The table below lists the density of states near the Fermi level and work function of 7 films with (010) faces that contain iridium. All values were calculated with LDA in SIESTA. The crystal structures used here had been relaxed beforehand with a different method, PBEsol.

| crystal | crystal structure | film | DOS within 0.2 eV of the Fermi level (states/eV per atom) | work function (eV) |
|---|---|---|---|---|
| AgIrTe4(010) | P2_1/c | 13.2 Å | 0.340 | 4.7 |
| Al3Ir(010) | C2/m | 7.3 Å | 0.427 | 4.3 |
| PtIrSi2(010) | P2_1/m | 7.1 Å | 0.445 | 5.0 |
| PtIrSiGe(010) | P2_1/m | 7.2 Å | 0.464 | 4.9 |
| TiIrSi(010) | Pnma | 7.7 Å | 0.783 | 4.6 |
| RhIr3(010) | C2/m | 8.1 Å | 1.299 | 4.7 |
| Pd2RhIr(010) | C2/m | 4.1 Å | 1.772 | 4.8 |

Knowing the density of states near the Fermi level of a crystal here does not say much about its work function.